Overview of crystals that contain tellurium with calculated minimum optical phonon frequency, formation energy and density

We calculate the minimum optical phonon frequency, formation energy and density of 13 crystals that contain tellurium with r2SCAN, using the unnamed code, and collect the values in the table below.

```
crystal      structure  min. optical phonon at Γ (cm⁻¹)  formation energy (eV/atom)  density (g/cm³)
ZnAu2GeTe4         I-4                               19                     -0.1560              7.2
Hg4Te2SeS         P3m1                               14                     -0.1878              7.7
Hg3Te2Se          Imm2                               18                     -0.2117              7.7
AlAgTe2           P3m1                               55                     -0.2961              6.0
MgHg4Te5         I-4m2                               16                     -0.3620              6.9
Zn2CdHg2Te5       Imm2                               15                     -0.4017              6.5
Zn2AlAuTe4       I-42m                               34                     -0.4563              6.1
Zn2Hg2TeS3        P3m1                               16                     -0.4605              6.3
CdPb3Te2Se2        R3m                               33                     -0.5616              7.9
Cd3Te2Se          Imm2                               36                     -0.6245              5.6
Zn2TeSe           P3m1                               47                     -0.6700              5.5
MgCdTe2          I-42d                               43                     -0.8120              4.7
Mg4Te3S             Cm                               44                     -1.1728              3.5
```

The table shows a tendency for the minimum optical phonon frequency to decrease as the density increases. The tendency does not hold between CdPb3Te2Se2 and Zn2CdHg2Te5: the density is 7.9 g/cm³ for CdPb3Te2Se2 and 6.5 g/cm³ for Zn2CdHg2Te5, but the minimum optical phonon frequency is 33 cm⁻¹ for CdPb3Te2Se2 and 15 cm⁻¹ for Zn2CdHg2Te5, so CdPb3Te2Se2 has the higher minimum optical phonon frequency. The comparison of AlAgTe2 with MgCdTe2 gives another counterexample. Although AlAgTe2 has the higher density of the two (6.0 g/cm³ against 4.7 g/cm³), its minimum optical phonon frequency is higher than that of MgCdTe2, at 55 cm⁻¹ against 43 cm⁻¹. A close match in density (6.0 g/cm³ for AlAgTe2, 6.1 g/cm³ for Zn2AlAuTe4) comes with a clear difference in minimum optical phonon frequency (55 cm⁻¹ for AlAgTe2, 34 cm⁻¹ for Zn2AlAuTe4).